The table covers 9 films with (100) faces. Its columns give the ionisation energy and band gap, as calculated with PBE in Quantum ESPRESSO.

```
crystal         crystal structure                    film  ionisation energy (eV)  band gap (eV)
In3SbP2(100)                I-4m2                   6.6 Å                   4.691            0.2
Al2Ga3Sb5(100)              I-4m2                   4.4 Å                   4.954            1.0
Ga4AsP2N(100)                   –   8 Å, N at the surface                   5.374            1.3
SiGe(100)                    Pmna         6.0 Å, H-capped                   4.762            1.4
Zn4CdSe5(100)               I-4m2                   4.1 Å                   5.686            2.1
Na2BiSbO4(100)                 C2                   5.9 Å                   5.352            2.1
TiO2(100)                       –  14 Å, O at the surface                   7.563            2.2
BaSeO4(100)                  Pnma                  13.7 Å                   5.707            3.5
ZrHfO4(100)                  Pmmn                   3.6 Å                   6.207            3.7
```

The ionisation energy ranges from 4.691 eV for In3SbP2(100) to 7.563 eV for TiO2(100). Crystals with a larger band gap mostly have a higher ionisation energy as well. The tendency does not hold for SiGe(100) and Al2Ga3Sb5(100). The band gap of SiGe(100) is larger: 1.4 eV against 1.0 eV. But its ionisation energy is lower: 4.762 eV against 4.954 eV. The 4 crystals that contain oxygen have a mean ionisation energy of 6.207 eV. The others have a mean of 5.093 eV.